Here are 14 crystals of four elements with their elastic constant C11, formation energy and volume per atom. Every value comes from a MACE-MPA-0+D3(BJ) calculation run in MACE.

```
crystal             C11 (GPa)  formation energy (eV/atom)  volume per atom (Å³)
Zn3Hg3Te5Se (P3m1)      67.17                       -0.23                  30.9
In4TeSe2S (P3m1)        57.20                       -0.45                  30.5
Hf2AlPt2Sb (I-42d)     231.80                       -0.94                  20.3
Ba2TaGaN4 (P4mm)       161.67                       -0.94                  16.3
SnPbBi2O6 (R3)         136.02                       -1.50                  15.8
TiSnPb2O6 (P4mm)       245.37                       -2.07                  13.4
TaAg3Sb2O9 (P-3m1)     278.48                       -1.44                  12.6
ScAlBi2O6 (R3)         234.99                       -2.46                  12.5
BaSrTi2O6 (Fm-3m)      318.37                       -3.35                  12.5
AlGaAg2O4 (R-3m)       252.46                       -1.77                  11.7
YSc3GaN5 (R3m)         374.27                       -1.64                  11.4
Mg2SiGeN4 (I-4)        255.97                       -1.04                  11.2
Mg2ZnCdO4 (R3m)        268.24                       -2.13                  10.4
MgAl4CdO8 (F-43m)      239.91                       -2.91                  10.1
```

YSc3GaN5 has the highest elastic constant C11 in the table, at 374.27 GPa, and In4TeSe2S the lowest, at 57.20 GPa. Crystals with a higher elastic constant C11 tend to have a smaller volume per atom, though not in every case. Not every crystal fits. BaSrTi2O6 has an elastic constant C11 of 318.37 GPa and MgAl4CdO8 one of 239.91 GPa, so the elastic constant C11 of BaSrTi2O6 is higher. Yet the volume per atom of BaSrTi2O6 is larger: 12.5 Å³ against 10.1 Å³.